Calculation of distance to the site's neighbours and density of states near the Fermi level for point defects in crystals that contain molybdenum

The table lists the distance to the site's neighbours and density of states near the Fermi level of 10 point defects in crystals that contain molybdenum, as calculated with r2SCAN in VASP.

```
crystal,crystal structure,defect,mean distance to neighbours (Å),DOS within 0.4 eV of the Fermi level (states/eV per atom)
MoP2,Cmc2_1,12.5% Ag,2.621,0.264
GaMo3,Pm-3n,"Si-doped, cell of 32 atoms",2.742,0.433
AlMo3C2,P6_3/mmc,25% Pb,3.087,0.668
MoSiC2,R3m,"Al-doped, cell of 28 atoms",2.032,0.385
W3Mo2,Fmmm,16.7% Nb,2.768,0.479
WMoN2,P3m1,"O-doped, cell of 32 atoms",2.263,0.334
Mo4Te5S3,–,"10% As, sheet",2.553,0.339
Mo,bcc,"In-doped, cell of 32 atoms",2.818,0.562
MoN,P6_3mc,"La-doped, cell of 32 atoms",2.403,0.415
GaMoAs,I4mm,20% Pb,3.139,0.442
```

The smallest distance to the site's neighbours was calculated for Al-doped MoSiC2 and the largest for GaMoAs with 20% Pb, with values of 2.032 Å and 3.139 Å respectively. Crystals with a higher density of states near the Fermi level tend to have a larger distance to the site's neighbours as well. Against the trend, a higher density of states near the Fermi level is found for Al-doped MoSiC2 than for MoP2 with 12.5% Ag (0.385 states/eV per atom and 0.264 states/eV per atom), whereas the distance to the site's neighbours of Al-doped MoSiC2 is smaller: 2.032 Å, compared with 2.621 Å.